Using PBE+D3(BJ) in GPAW, I worked out the minimum direct gap and energy above the bulk for 13 sheets that contain indium, and these calculated values make up the table below.

```
crystal	form	minimum direct gap (eV)	energy above the bulk (J/m²)
GaIn3S4	single layer	2.039	0.29
Ga5InSe6	single layer	2.020	0.30
Ga2In2TeSe3	single layer	1.172	0.30
AlGaIn2Se6	2 layers	1.087	0.30
In8Te2Se5S	2 layers	1.058	0.31
In2Te5	2 layers	1.048	0.40
In2NCl	2 layers	1.026	0.39
Ga2In2TeS3	2 layers	1.025	0.27
In2Se2S	single layer	1.006	0.32
InBi2SbTe3Se3	single layer	0.999	0.42
GaIn3Te4	2 layers	0.969	0.33
Al2GaInSe6	2 layers	0.556	0.46
GaInSe3	single layer	0.481	0.37
```

The energy above the bulk ranges from 0.27 J/m² for Ga2In2TeS3 up to 0.46 J/m² for Al2GaInSe6. In most cases a larger minimum direct gap goes with a lower energy above the bulk.

Ga5InSe6 and Ga2In2TeS3 are a case where the tendency fails, since Ga5InSe6 has the larger minimum direct gap (2.020 eV compared with 1.025 eV) but an energy above the bulk that is higher (0.30 J/m² compared with 0.27 J/m²). In2NCl and Ga2In2TeS3 have almost the same minimum direct gap (1.026 eV and 1.025 eV), but their energy above the bulk differs clearly, at 0.39 J/m² and 0.27 J/m². For the 4 crystals that contain sulfur, the average energy above the bulk comes to 0.30 J/m², against 0.36 J/m² for the remaining crystals.